Minimum optical phonon frequency, lattice parameter a and maximum zone-centre phonon frequency without LO shift computed for crystals of space group P2/m that contain nitrogen

For 12 crystals of space group P2/m that contain nitrogen, the table reports minimum optical phonon frequency, lattice parameter a and maximum zone-centre phonon frequency without LO shift as obtained from calculations with PET-OMAD-S. These calculations were carried out in UPET.

\begin{tabular}{lrrr}
\hline
crystal & min. optical phonon at Γ (cm⁻¹) & a (Å) & max. phonon at Γ, no LO shift (cm⁻¹) \\
\hline
YSc2AlN4 & -107.0 & 5.5072 & 694 \\
YAlGa2N4 & -36.6 & 5.2606 & 684 \\
YGa5N6 & -53.5 & 5.3087 & 663 \\
BaMg2N2 & 91.3 & 4.4520 & 650 \\
Hf3CN2 & 108.8 & 5.5558 & 641 \\
HfTi7N8 & 131.7 & 5.1995 & 631 \\
WMo3N4 & -158.9 & 4.8923 & 628 \\
ZrTi2N3 & 156.6 & 5.3105 & 624 \\
ZrW2MoN4 & -180.3 & 4.9653 & 607 \\
Y2AlGaN4 & 69.3 & 5.4296 & 605 \\
Zr2TiN3 & 143.1 & 5.4503 & 604 \\
NaScZn4N4 & -57.6 & 5.7607 & 581 \\
\hline
\end{tabular}

Of the crystals listed, NaScZn4N4 has the largest lattice parameter a, at 5.7607 Å. The smallest lattice parameter a belongs to BaMg2N2, at 4.4520 Å. The lattice parameter a varies without a clear dependence on the maximum zone-centre phonon frequency without LO shift. A negative value in the phonon table marks an imaginary frequency. Its presence means that this form of the structure is not stable.